For 8 crystals that contain gold, I calculated the density of states near the Fermi level and mean nearest-neighbour distance with PBE in VASP, and the results are in the table below.

| crystal | structure | DOS within 0.2 eV of the Fermi level (states/eV per atom) | mean nearest-neighbour distance (Å) |
|---|---|---|---|
| K5AuCO | R3m | 0.83 | 2.680 |
| In2AuSb3 | P-3m1 | 0.56 | 2.930 |
| In4AuSb5 | R3m | 0.44 | 2.819 |
| GaAuTe2 | P4/nmm | 0.42 | 2.888 |
| CuAu5Sn2 | Pmm2 | 0.30 | 2.796 |
| Cu2AuSn | Amm2 | 0.29 | 2.714 |
| AuGeN | P6_3mc | 0.21 | 2.226 |
| RbNaAu2 | Heusler | 0.08 | 3.400 |

Between the density of states near the Fermi level and the mean nearest-neighbour distance there is no clear connection in these results. The largest mean nearest-neighbour distance belongs to RbNaAu2 (3.400 Å), while AuGeN has the smallest (2.226 Å).